Values of minimum direct gaps across crystals that contain aluminium

For 9 crystals that contain aluminium, the minimum direct gaps were calculated with G0W0@r2SCAN using VASP 6.6.1 and are given below. The crystal structures were relaxed beforehand with PBEsol. Mean atomic masses follow from the composition and are not outputs of the calculations.

```
crystal               minimum direct gap (eV)  mean atomic mass (u)
AlGa2Au3O6 (C2/m)                       1.653                  71.1
Al2BAs3 (Imm2)                          1.830                  48.3
AlGaAsP (Pmm2)                          2.258                  50.7
AlGa2Ag3O6 (C2/m)                       2.536                  48.8
AlGa2Cu3O6 (C2/m)                       2.719                  37.8
NbAlO4 (P2_12_12)                       4.213                  30.6
LaScAl2O6 (P-3m1)                       6.002                  33.4
AlBN2 (P3m1)                            6.917                  16.5
Na2AlH4ClO4 (P4/nmm)                    7.813                  14.7
```

Crystals with a larger minimum direct gap tend to have a lower mean atomic mass. The trend does not hold for AlGaAsP and Al2BAs3. Although the minimum direct gap of AlGaAsP is larger (2.258 eV versus 1.830 eV), its mean atomic mass, 50.7 u, is higher than that of Al2BAs3, 48.3 u. Among these crystals, the minimum direct gap of Na2AlH4ClO4 is largest, at 7.813 eV. That of AlGa2Au3O6 is smallest, at 1.653 eV.